**Calculated work function and surface energy of films that contain copper**

The table below gives the work function and surface energy for 10 films that contain copper. All values were obtained from PBEsol calculations carried out in Quantum ESPRESSO.

| crystal | crystal structure | film | work function (eV) | surface energy (J/m²) |
|---|---|---|---|---|
| MgAl2Cu(010) | Cmcm | 9.2 Å | 3.70 | 1.157 |
| CuSn(10-10) | NiAs type | 10.7 Å | 4.41 | 0.969 |
| Al4CuPt(101) | P4/mmm | 10.1 Å | 4.12 | 1.365 |
| AlInCu(110) | Fmmm | 4.4 Å | 4.31 | 1.048 |
| NiCuRu(010) | Imm2 | 7.2 Å | 5.10 | 2.434 |
| CoCuSi2(010) | Pmc2_1 | 5.7 Å | 4.13 | 1.897 |
| Al5Cu3Ir(010) | Imm2 | 19.5 Å | 4.56 | 1.246 |
| CuS2(001) | Pa-3 | 8.6 Å | 5.16 | 0.338 |
| In2Cu(010) | C2/m | 8.6 Å | 4.08 | 0.629 |
| TaCu(10-10) | R-3m | 6.4 Å | 4.68 | 1.988 |

With a work function of 5.16 eV, CuS2(001) stands at the upper end of the range, while MgAl2Cu(010), at 3.70 eV, marks the lower end. Within this set, the surface energy and the work function show no clear relation to each other. The 4 crystals that contain aluminium have a mean work function of 4.17 eV, compared with 4.59 eV for the remaining crystals.